Calculated values of Fermi velocity, elastic constant C11, density of states near the Fermi level and formation energy for crystals that contain tantalum

Calculations with PBEsol in VASP were made for 10 crystals that contain tantalum, and the Fermi velocity, elastic constant C11, density of states near the Fermi level and formation energy obtained from them are listed below.

```
crystal  structure  mean Fermi velocity (×10⁵ m/s)  C11 (GPa)  DOS within 0.2 eV of the Fermi level (states/eV per atom)  formation energy (eV/atom)
TaRuGe2    Heusler                           2.790      225.2                                                       1.15                      0.0045
ZrTaSi2     P4/mmm                           4.449      219.0                                                       0.53                     -0.3982
Ta2Cu       P4/mmm                           4.685      253.6                                                       0.60                      0.6935
TaAl2Rh     P4/mmm                           4.966      268.9                                                       0.52                     -0.4596
TaNbSi        P3m1                           5.160      218.7                                                       0.49                     -0.0532
Ta3Nb       P4/mmm                           5.196      286.5                                                       1.37                      0.0025
Ta3W        P4/mmm                           5.731      334.7                                                       1.03                     -0.0351
HfTaC2       P-4m2                           6.018      307.1                                                       0.33                     -0.2108
TaPt        P4/mmm                           6.295      504.1                                                       0.56                     -0.6656
TaRe2       I4/mmm                           6.389      505.5                                                       0.67                     -0.0866
```

Of all the crystals listed, TaRe2 had the highest elastic constant C11 and TaNbSi the lowest. In most cases, a crystal with a higher elastic constant C11 than another also had a higher Fermi velocity. This did not hold for TaRuGe2 and TaNbSi. The elastic constant C11 of TaRuGe2 was higher (225.2 GPa against 218.7 GPa), while its Fermi velocity was lower (2.790 ×10⁵ m/s against 5.160 ×10⁵ m/s).